### Exercise: density of states near the Fermi level and mean nearest-neighbour distance for films with (010) faces

The table holds calculated density of states near the Fermi level and mean nearest-neighbour distance for 16 films with (010) faces. The method was PBE, and the program was VASP 6.6.1.

| crystal | crystal structure | film | DOS within 0.2 eV of the Fermi level (states/eV per atom) | mean nearest-neighbour distance (Å) |
|---|---|---|---|---|
| Hf3CN2(010) | Immm | 9.1 Å | 0.2 | 2.1895 |
| ReW2Mo(010) | – | 9 Å, Mo at the surface | 1.0 | 2.6802 |
| SrZrGaSb(010) | Amm2 | 6.3 Å | 1.2 | 2.8140 |
| Ni2Ge(010) | Pnma | 5.8 Å | 0.7 | 2.3894 |
| MoAs(010) | Pnma | 10.1 Å | 0.7 | 2.4976 |
| Ni2SiGe(010) | Pmc2_1 | 5.7 Å | 0.7 | 2.2861 |
| NbVP2(010) | Imm2 | 8.2 Å | 0.8 | 2.4116 |
| TiNbSi2(010) | Immm | 9.1 Å | 0.6 | 2.5890 |
| ZrTiN(010) | Cmmm | 15.4 Å | 0.8 | 2.1492 |
| NbMo(010) | – | 9 Å, Mo at the surface | 1.0 | 2.7320 |
| Ni3PdSiGe(010) | P2_1/m | 5.6 Å | 0.6 | 2.3659 |
| CoNiSi2(010) | Pmn2_1 | 10.4 Å | 0.7 | 2.2796 |
| Ti2SiGe(010) | C2/m | 5.5 Å | 1.0 | 2.6403 |
| TiNb2Mo(010) | – | 9 Å, Ti at the surface | 1.4 | 2.7579 |
| SiC(010) | Cm | 4.2 Å | 0.2 | 1.6817 |
| Ta3WO8(010) | Cmmm | 10.6 Å | 0.5 | 1.9867 |

- The mean nearest-neighbour distance ranges from 1.6817 Å for SiC(010) to 2.8140 Å for SrZrGaSb(010).
- Sort the crystals by mean nearest-neighbour distance. The density of states near the Fermi level then mostly grows as well. So a larger mean nearest-neighbour distance tends to mean a higher density of states near the Fermi level.
- The trend has exceptions. One is TiNbSi2(010). Its mean nearest-neighbour distance is 2.5890 Å, above the 2.1492 Å of ZrTiN(010). But its density of states near the Fermi level, 0.6 states/eV per atom, is lower than the 0.8 states/eV per atom of ZrTiN(010).
- Hf3CN2(010) and ZrTiN(010) have nearly the same mean nearest-neighbour distance, 2.1895 Å and 2.1492 Å. Their density of states near the Fermi level differs clearly: 0.2 states/eV per atom against 0.8 states/eV per atom.